**Calculated elastic constant C13 and elastic constant C11 for crystals that contain phosphorus**

Using UPET 0.3.1 at the PET-OMat-S+D3(BJ) level, we computed the elastic constant C13 and elastic constant C11 of 10 crystals that contain phosphorus. The table collects these results.

<table>
<tr><th>crystal</th><th>structure</th><th>C13 (GPa)</th><th>C11 (GPa)</th></tr>
<tr><td>AlBP2</td><td>P-6m2</td><td>9</td><td>210</td></tr>
<tr><td>Ga4In4Sb4AsP3</td><td>P3m1</td><td>27</td><td>94</td></tr>
<tr><td>In2SbP</td><td>P3m1</td><td>28</td><td>76</td></tr>
<tr><td>InP</td><td>R-3m</td><td>30</td><td>98</td></tr>
<tr><td>B4AsP3</td><td>R3m</td><td>40</td><td>355</td></tr>
<tr><td>Ga4Sb2AsP</td><td>P-4m2</td><td>42</td><td>116</td></tr>
<tr><td>MgCdSn2P4</td><td>I-4</td><td>50</td><td>85</td></tr>
<tr><td>Al2InAs2P</td><td>I-4m2</td><td>55</td><td>126</td></tr>
<tr><td>Al2GaP2N</td><td>P3m1</td><td>57</td><td>170</td></tr>
<tr><td>Al4AsP3</td><td>P-4m2</td><td>64</td><td>153</td></tr>
</table>

The elastic constant C13 ranges from 9 GPa for AlBP2 to 64 GPa for Al4AsP3. For these crystals, the elastic constant C13 and the elastic constant C11 appear to vary independently of each other.